# Crystals of two elements: product of resistivity and mean free path, volume per atom and c-axis phonon-limited resistivity at 300 K

The table below lists product of resistivity and mean free path, volume per atom and c-axis phonon-limited resistivity at 300 K for 8 crystals of two elements, calculated with PBEsol in the unnamed code.

| crystal | resistivity × mean free path (×10⁻¹⁶ Ω m²) | volume per atom (Å³) | c-axis phonon-limited resistivity at 300 K (μΩ cm) |
|---|---|---|---|
| In3Pt2 (P-3m1) | 18.368 | 19.8 | 15 |
| In3Pd2 (P-3m1) | 14.561 | 19.6 | 12 |
| In3Ni2 (P-3m1) | 14.137 | 17.3 | 9 |
| Al3Pd2 (P-3m1) | 13.932 | 15.8 | 8 |
| AlCu3 (P-6m2) | 10.676 | 12.2 | 3 |
| Al2Cu (P-3m1) | 9.999 | 14.3 | 9 |
| LiMg (P4/mmm) | 9.779 | 19.9 | 7 |
| InAg3 (P-3m1) | 9.576 | 18.2 | 5 |

The highest c-axis phonon-limited resistivity at 300 K in the table belongs to In3Pt2 (15 μΩ cm), the lowest to AlCu3 (3 μΩ cm). Sorting by c-axis phonon-limited resistivity at 300 K roughly sorts by product of resistivity and mean free path as well, with a higher c-axis phonon-limited resistivity at 300 K usually meaning a larger product of resistivity and mean free path. The tendency breaks for LiMg and AlCu3. Although the c-axis phonon-limited resistivity at 300 K of LiMg (7 μΩ cm) is higher than that of AlCu3 (3 μΩ cm), the product of resistivity and mean free path of LiMg (9.779 ×10⁻¹⁶ Ω m²) is smaller than that of AlCu3 (10.676 ×10⁻¹⁶ Ω m²).